Table of maximum shift of a host atom and maximum gap near the Fermi level for hydrogen vacancies

Here we compare 12 hydrogen vacancies. We calculate their maximum shift of a host atom and maximum gap near the Fermi level with PBEsol, using the unnamed code.

```
crystal,crystal structure,defect,max. shift of a host atom (Å),max. gap near the Fermi level (eV)
LiH,rock salt,"H vacancy, cell of 53 atoms",0.05,1.71
ZnH2O2,–,"H vacancy, sheet, cell of 34 atoms",0.11,2.15
NaHO,P2_1/m,"H vacancy, cell of 23 atoms",0.43,2.73
LiH2N,I-4,"H vacancy (site 1 of 2), cell of 63 atoms",0.48,2.32
CsRb3H4,Pm-3m,"H vacancy (next to 2 Cs and 4 Rb), cell of 31 atoms",0.14,1.87
LiH3C3N3ClO3,R3m,"H vacancy, cell of 27 atoms",0.38,3.09
HC2N3,Cmc2_1,"H vacancy, cell of 47 atoms",0.14,3.58
MgH2,Imma,"H vacancy (2-fold site), cell of 71 atoms",0.18,1.15
Rb3KH2F2,I4/mmm,"H vacancy, cell of 31 atoms",0.11,2.01
KLaZnH6,P3m1,"H vacancy (site 2 of 2), cell of 53 atoms",0.09,1.11
PH4F,P6_3mc,"H vacancy (next to 1 F), cell of 35 atoms",1.94,3.63
CdHClO,P6_3mc,"H vacancy, cell of 31 atoms",0.09,2.03
```

The maximum shift of a host atom ranges from 0.05 Å for the H vacancy in LiH to 1.94 Å for the H vacancy in PH4F. On the whole, the crystals with the larger maximum gap near the Fermi level also have the larger maximum shift of a host atom. Compare the H vacancy in CdHClO and the H vacancy in MgH2. The maximum gap near the Fermi level of the H vacancy in CdHClO is larger, 2.03 eV against 1.15 eV, but its maximum shift of a host atom is smaller: 0.09 Å against 0.18 Å. The trend fails for the H vacancy in HC2N3 and the H vacancy in LiH2N too. Here the H vacancy in HC2N3 carries the larger maximum gap near the Fermi level (3.58 eV against 2.32 eV), while the maximum shift of a host atom of the H vacancy in HC2N3, 0.14 Å, is smaller than the 0.48 Å of the H vacancy in LiH2N. With a maximum gap near the Fermi level of 3.58 eV for the H vacancy in HC2N3 and 3.63 eV for the H vacancy in PH4F, the two are close. Their maximum shift of a host atom is not: 0.14 Å and 1.94 Å.